**Computed formation energies for crystals of space group P-6m2 that contain sulfur**

Using PBE+D3(BJ) as implemented in VASP, we computed the formation energies of 8 crystals of space group P-6m2 that contain sulfur. The table below summarizes these values. The mean atomic mass listed here is fixed by the formula and is therefore not an outcome of the calculations.

| crystal | formation energy (eV/atom) | mean atomic mass (u) |
|---|---|---|
| VReMo2S8 | -0.846 | 57 |
| WMo3Se2S6 | -0.885 | 68 |
| W4MoSn3S16 | -0.541 | 71 |
| W3MoS8 | -0.962 | 75 |
| Nb2Se3S | -0.923 | 76 |
| GaTlSeS | -0.352 | 96 |
| HfWTeS3 | -0.893 | 98 |
| TaMoTe2S2 | -0.712 | 99 |

The data give no clear sign that the mean atomic mass depends on the formation energy in this set. WMo3Se2S6 and HfWTeS3 have nearly the same formation energy (-0.885 eV/atom and -0.893 eV/atom), but their mean atomic mass differs clearly, at 68 u and 98 u. The values of the formation energy span from -0.962 eV/atom, found for W3MoS8, to -0.352 eV/atom, found for GaTlSeS. Calculations of this kind do not show whether all of these crystals can be made, and some of them exist only on paper.